### Comparing minimum optical phonon frequency, Poisson's ratio and volume per atom among crystals that contain magnesium

The table summarizes PET-MAD-S 1.6 results from UPET 0.3.1 for the minimum optical phonon frequency, Poisson's ratio and volume per atom of 11 crystals that contain magnesium.

```
crystal,structure,min. optical phonon at Γ (cm⁻¹),Poisson's ratio,volume per atom (Å³)
MgSiO3,R-3c,126,0.27,10.5
MgHf3N4,Pm-3m,140,0.21,11.3
Mg2AsN3,Cmc2_1,190,0.26,12.0
MgCu5Se3S3,P3m1,28,0.39,19.5
Li3Mg,Fm-3m,220,0.33,20.9
LiMg2GaS4,I-42m,124,0.32,21.5
CaMgBiF,P4/nmm,69,0.29,22.3
Mg3Te2Se,I-4m2,54,0.33,31.1
Mg3Hg3Te4Se2,P3m1,16,0.35,32.2
MgCd2Te2Se,P3m1,27,0.34,32.3
Mg2ZnCdTe4,Cm,37,0.33,32.7
```

There is a general trend for the minimum optical phonon frequency to be lower where the Poisson's ratio is higher. Not every crystal follows this pattern. Compare Li3Mg and MgSiO3, whose Poisson's ratio values are 0.33 and 0.27, respectively. Although the Poisson's ratio of Li3Mg is higher, its minimum optical phonon frequency (220 cm⁻¹) is higher than that of MgSiO3 (126 cm⁻¹). The mean minimum optical phonon frequency is 31 cm⁻¹ among the 4 crystals that contain selenium and 129 cm⁻¹ among the rest.